Listed below are the mean nearest-neighbour distance and density of 10 crystals that contain rhodium. The values were calculated with GPAW 26.7.0 at the r2SCAN level.

```
crystal         structure  mean nearest-neighbour distance (Å)  density (g/cm³)
RhRu2                Cmcm                               2.6532            12.36
Rh2Bi        antifluorite                               2.6775            11.65
CrRh3          Cu3Au type                               2.6894            10.89
RhGe            CsCl type                               2.6477            10.20
Ga3Rh          Cu3Au type                               2.7560             8.75
SrRh2Ge2           I4/mmm                               2.6224             7.60
Al4NiCuRhRu          Pmm2                               2.5355             6.98
Al2Rh        antifluorite                               2.5304             5.22
LiAl2Rh           Heusler                               2.6026             5.01
Al6Cu2Rh             P2/m                               2.5065             4.42
```

In most cases, the mean nearest-neighbour distance is larger where the density is higher. One counterexample is found in RhRu2, whose density is higher than that of Ga3Rh (12.36 g/cm³ against 8.75 g/cm³) while its mean nearest-neighbour distance is smaller (2.6532 Å against 2.7560 Å). The densities range from 4.42 g/cm³ for Al6Cu2Rh to 12.36 g/cm³ for RhRu2. A mean density of 5.41 g/cm³ is found for the 4 crystals that contain aluminium, and of 10.24 g/cm³ for the others.